### Computed ionisation energy, band gap and electron affinity, films with (111) faces

Scope: 12 films with (111) faces. Quantities: ionisation energy, band gap and electron affinity. Method: HSE06@PBE, run in GPAW 26.7.0. The geometries used here come from an earlier relaxation with PBEsol.

<table>
<tr><th>crystal</th><th>crystal structure</th><th>film</th><th>ionisation energy (eV)</th><th>band gap (eV)</th><th>electron affinity (eV)</th></tr>
<tr><td>Mg2Si(111)</td><td>antifluorite</td><td>7.3 Å</td><td>3.67</td><td>1.201</td><td>2.465</td></tr>
<tr><td>Rb2Se(111)</td><td>antifluorite</td><td>18.4 Å</td><td>3.72</td><td>2.609</td><td>1.108</td></tr>
<tr><td>C(111)</td><td>diamond</td><td>6.2 Å, H-capped</td><td>4.43</td><td>3.665</td><td>0.765</td></tr>
<tr><td>Na2Te(111)</td><td>antifluorite</td><td>8.4 Å</td><td>4.65</td><td>2.916</td><td>1.733</td></tr>
<tr><td>Li2Te(111)</td><td>antifluorite</td><td>11.2 Å</td><td>4.97</td><td>3.489</td><td>1.477</td></tr>
<tr><td>Si(111)</td><td>diamond</td><td>18.8 Å, H-capped</td><td>5.04</td><td>1.444</td><td>3.597</td></tr>
<tr><td>Li2O(111)</td><td>–</td><td>13 Å, Li at the surface</td><td>5.21</td><td>4.320</td><td>0.891</td></tr>
<tr><td>Na4Li2S3(111)</td><td>–</td><td>11 Å, Li at the surface</td><td>5.90</td><td>3.722</td><td>2.178</td></tr>
<tr><td>SnF2(111)</td><td>fluorite</td><td>6.7 Å</td><td>6.26</td><td>4.762</td><td>1.494</td></tr>
<tr><td>Cs2SnBr6(111)</td><td>Fm-3m</td><td>6.2 Å</td><td>7.13</td><td>2.888</td><td>4.239</td></tr>
<tr><td>SrCl2(111)</td><td>fluorite</td><td>12.0 Å</td><td>8.23</td><td>6.598</td><td>1.627</td></tr>
<tr><td>CaBrCl(111)</td><td>–</td><td>8 Å, Br at the surface</td><td>8.28</td><td>6.244</td><td>2.036</td></tr>
</table>

Crystals with a larger band gap mostly have a higher ionisation energy as well. Compare C(111) and Si(111). The band gap is 3.665 eV for C(111) and 1.444 eV for Si(111), and the ionisation energy is 4.43 eV for C(111) and 5.04 eV for Si(111). The crystal with the larger band gap thus has the lower ionisation energy, against the tendency.

The band gap of Na2Te(111), 2.916 eV, is close to that of Cs2SnBr6(111), 2.888 eV. Their ionisation energies differ clearly: 4.65 eV against 7.13 eV. The band gap ranges from 1.201 eV for Mg2Si(111) to 6.598 eV for SrCl2(111).